## Computed Poisson's ratio, elastic constant C33, transverse speed of sound and maximum zone-centre phonon frequency without LO shift for crystals that contain copper

For 11 crystals that contain copper, the table gives the Poisson's ratio, elastic constant C33, transverse speed of sound and maximum zone-centre phonon frequency without LO shift. These are calculated values, obtained with PET-OMat-S in UPET. Keep in mind that such calculations say nothing about whether every one of these crystals can be made, and some are known only from theory.

| crystal | structure | Poisson's ratio | C33 (GPa) | transverse speed of sound (km/s) | max. phonon at Γ, no LO shift (cm⁻¹) |
|---|---|---|---|---|---|
| Al3NiCu | P3m1 | 0.231 | 273.51 | 4.1 | 373.5 |
| MgCu4SeS4 | R3m | 0.412 | 105.75 | 1.8 | 367.1 |
| GaCuS2 | I-42d | 0.298 | 103.35 | 2.9 | 342.4 |
| TiAlInCu | P4mm | 0.283 | 147.38 | 2.8 | 302.8 |
| Al2Cu2Ag | R-3m | 0.347 | 218.59 | 2.4 | 299.8 |
| CoCu2Ag | P3m1 | 0.346 | 212.91 | 2.2 | 243.6 |
| Ni4CuAgSn2 | P4/mmm | 0.404 | 144.94 | 1.7 | 235.8 |
| GaCuHg2Se4 | I-4 | 0.329 | 63.11 | 1.7 | 221.8 |
| CuSn | NiAs type | 0.316 | 90.30 | 1.9 | 207.6 |
| BaCuSn3 | I4mm | 0.342 | 67.97 | 1.6 | 161.7 |
| InCuTe2 | R-3m | 0.352 | 84.31 | 1.6 | 127.6 |

As a rule, the maximum zone-centre phonon frequency without LO shift is higher where the transverse speed of sound is higher, with some exceptions. The trend does not hold for Al2Cu2Ag and MgCu4SeS4. With 2.4 km/s against 1.8 km/s, Al2Cu2Ag has the higher transverse speed of sound, and still its maximum zone-centre phonon frequency without LO shift, at 299.8 cm⁻¹, is lower than that of MgCu4SeS4, at 367.1 cm⁻¹. CuSn and Ni4CuAgSn2 also go against the tendency. The transverse speed of sound of CuSn is higher (1.9 km/s against 1.7 km/s), but its maximum zone-centre phonon frequency without LO shift (207.6 cm⁻¹) is lower than that of Ni4CuAgSn2 (235.8 cm⁻¹).